## Table of mean nearest-neighbour distance and surface energy for films with (10-10) faces

This table covers 9 films with (10-10) faces. For each one it gives the mean nearest-neighbour distance and surface energy. We calculated these with MACE-MPA-0, using MACE.

| crystal | crystal structure | film | mean nearest-neighbour distance (Å) | surface energy (J/m²) |
|---|---|---|---|---|
| Pd2Si(10-10) | P-62m | 5.7 Å | 2.4168 | 1.40 |
| MgS(10-10) | wurtzite | 7.0 Å | 2.3806 | 0.50 |
| Ti2NbN3(10-10) | P-3m1 | 10.4 Å | 2.0389 | 2.44 |
| NiCu2Ag(10-10) | P-3m1 | 4.6 Å | 2.4758 | 1.03 |
| CsCaBr3(10-10) | P6_3/mmc | 13.4 Å | 3.0818 | 0.08 |
| Ta2C(10-10) | CdI2 type | 10.7 Å | 2.1527 | 3.20 |
| NaSrAs(10-10) | P-62m | 6.7 Å | 2.9752 | 0.66 |
| FePd(10-10) | R-3m | 5.5 Å | 2.5494 | 1.61 |
| Sc2VN3(10-10) | P-3m1 | 10.5 Å | 2.0621 | 1.97 |

The surface energy and the mean nearest-neighbour distance tend to move in opposite directions. A crystal with a higher surface energy usually has a smaller mean nearest-neighbour distance. Compare FePd(10-10) with MgS(10-10). The surface energy is higher for FePd(10-10) (1.61 J/m²) than for MgS(10-10) (0.50 J/m²). But the mean nearest-neighbour distance of FePd(10-10) (2.5494 Å) is larger than that of MgS(10-10) (2.3806 Å). In the table, the mean nearest-neighbour distance ranges from 2.0389 Å for Ti2NbN3(10-10) to 3.0818 Å for CsCaBr3(10-10). So CsCaBr3(10-10) has the largest mean nearest-neighbour distance and Ti2NbN3(10-10) the smallest mean nearest-neighbour distance.